This table contains 9 crystals of four elements. Their band gap, density and mean nearest-neighbour distance were not taken from experiment but calculated with r2SCAN in GPAW.

| crystal | band gap (eV) | density (g/cm³) | mean nearest-neighbour distance (Å) |
|---|---|---|---|
| BaZrAl2O6 (P4/mmm) | 2.1 | 5.95 | 2.00 |
| TiTaWSi6 (P2) | 0.0 | 7.69 | 2.53 |
| PdPt3Si2Ge2 (Pm) | 0.0 | 11.76 | 2.44 |
| CsZn4Bi2As (P4/mmm) | 0.0 | 6.73 | 2.86 |
| GaIn2AsP2 (Imm2) | 1.0 | 4.89 | 2.45 |
| Ga2InAsP2 (I-4m2) | 1.2 | 4.71 | 2.43 |
| LiLaCdP2 (Pmmm) | 0.0 | 5.30 | 2.65 |
| SrTiAl2O6 (P4/mmm) | 0.6 | 4.80 | 1.96 |
| RbKCa2F6 (Fm-3m) | 7.2 | 3.02 | 2.40 |

For most crystals in the table, a higher density is accompanied by a smaller band gap. One deviation is found for BaZrAl2O6 and SrTiAl2O6. The density is 5.95 g/cm³ for BaZrAl2O6 and 4.80 g/cm³ for SrTiAl2O6, while the band gap is 2.1 eV and 0.6 eV, so the band gap of BaZrAl2O6 is larger despite its higher density.